Films that contain cobalt: calculated density of states near the Fermi level and maximum atomic spin moment

In the following table you will find 6 films that contain cobalt together with their density of states near the Fermi level and maximum atomic spin moment. All of these numbers were calculated with PBE+rVV10L in VASP 6.6.1. Before these calculations, I relaxed the crystal structures with PBE.

| crystal | crystal structure | film | DOS within 0.2 eV of the Fermi level (states/eV per atom) | max. spin moment of an atom (μB) |
|---|---|---|---|---|
| AlCoNi3Pt(100) | – | 13 Å, Al at the surface | 1.14 | 1.817 |
| CoCu(11-20) | R-3m | 5.0 Å | 1.07 | 1.868 |
| CoNi3PtRu(100) | – | 13 Å, Ru at the surface | 1.41 | 1.966 |
| CoNi3Pt2(100) | – | 13 Å, Pt at the surface | 1.39 | 1.971 |
| Fe2Co3Pt(100) | – | 8 Å, Pt at the surface | 1.07 | 2.785 |
| FeCo(100) | – | 8 Å, Fe at the surface | 1.08 | 2.922 |

Knowing the maximum atomic spin moment of a crystal in this table tells me little about its density of states near the Fermi level. The 3 crystals that contain nickel have a mean density of states near the Fermi level of 1.31 states/eV per atom, the others one of 1.07 states/eV per atom.